Crystals that contain aluminium: calculated elastic constant C11, elastic constant C13 and mean nearest-neighbour distance

The table lists the elastic constant C11, elastic constant C13 and mean nearest-neighbour distance of 15 crystals that contain aluminium, calculated with PET-OMat-S in UPET 0.3.1.

\begin{tabular}{lrrr}
\hline
crystal & C11 (GPa) & C13 (GPa) & mean nearest-neighbour distance (Å) \\
\hline
Al3CoN (R3m) & 135.7 & 80 & 1.8983 \\
Y3Sc2Al2N7 (R3m) & 323.2 & 80 & 2.2635 \\
AlGa6As4P3 (R3m) & 128.5 & 31 & 2.4257 \\
Al2PdSi2 (P-3m1) & 121.1 & 76 & 2.4952 \\
Al4CoNiIr2 (P4/mmm) & 211.3 & 156 & 2.5524 \\
Al3CuRu2 (P4/mmm) & 267.3 & 96 & 2.5653 \\
Mn4Al5Co (P4/mmm) & 305.2 & 104 & 2.5701 \\
Al4CuPt3 (R3) & 254.3 & 127 & 2.5810 \\
Mn2ZnAl (P4/mmm) & 218.3 & 65 & 2.6205 \\
Al3Ru3W2 (P-6m2) & 313.8 & 175 & 2.6874 \\
GaAlSb2 (R3m) & 91.7 & 23 & 2.6930 \\
AlAgTe2 (I-42d) & 57.2 & 35 & 2.6985 \\
AlIn5Sb3As3 (P3m1) & 70.9 & 25 & 2.7012 \\
TiAl2W (P4/mmm) & 277.8 & 101 & 2.7439 \\
Ti2AlAg (P4/mmm) & 153.9 & 89 & 2.8119 \\
\hline
\end{tabular}

Of the crystals listed, Ti2AlAg has the largest mean nearest-neighbour distance (2.8119 Å) and Al3CoN the smallest (1.8983 Å). In this table there is no clear relation between the elastic constant C11 and the mean nearest-neighbour distance.

It should be borne in mind that such calculations do not establish whether all of these crystals can be made. Some are only on paper.